Calculations with MACE-MPA-0 in MACE 0.3.16 supply the outward shift of the neighbours, maximum shift of a host atom and defect formation energy of the 11 point defects in crystals that contain silicon gathered in the following table.

| crystal | crystal structure | defect | mean outward shift of neighbours (Å) | max. shift of a host atom (Å) | defect formation energy (eV) |
|---|---|---|---|---|---|
| HfSiC2 | P3m1 | Si vacancy (site 1 of 3), cell of 35 atoms | 0.58 | 0.62 | 5.09 |
| TiIrSi2 | P2_1/m | Ir-on-Si antisite (6-fold site), cell of 32 atoms | 0.18 | 0.52 | 0.37 |
| Li2Ga2SiGe | P-4m2 | Si vacancy, cell of 23 atoms | 0.15 | 1.90 | 0.97 |
| Co4Si3Ge | R3 | Ge-on-Co antisite (next to 6 Co, 1 Ge and 6 Si), cell of 32 atoms | 0.06 | 0.24 | 3.66 |
| WSiC2 | P3m1 | C vacancy (next to 1 Si and 3 W), cell of 35 atoms | 0.04 | 0.60 | 0.57 |
| WMoSi3Ge | P4mm | Si-on-W antisite, cell of 24 atoms | 0.03 | 0.05 | 3.71 |
| NiPtSiGe | Pm | Ni-on-Ge antisite (8-fold site), cell of 32 atoms | -0.03 | 0.22 | 0.84 |
| Ti3TaSi4 | Pmmm | Si vacancy (site 1 of 2), cell of 31 atoms | -0.04 | 0.27 | 1.65 |
| NiPtSi | I-4m2 | Pt vacancy, cell of 23 atoms | -0.08 | 0.08 | 2.36 |
| SiGeO4 | I-4 | Si vacancy, cell of 29 atoms | -0.25 | 0.94 | 12.49 |
| Si3Sn | R3m | Sn vacancy, cell of 27 atoms | -0.49 | 0.65 | 2.23 |

With 12.49 eV, the Si vacancy in SiGeO4 has the highest defect formation energy in the table, and the Ir-on-Si antisite in TiIrSi2 has the lowest, at 0.37 eV. Here the defect formation energy and the outward shift of the neighbours appear to vary independently of each other.

Here the defects carry no charge, and their energies assume exchange of atoms with the pure elements.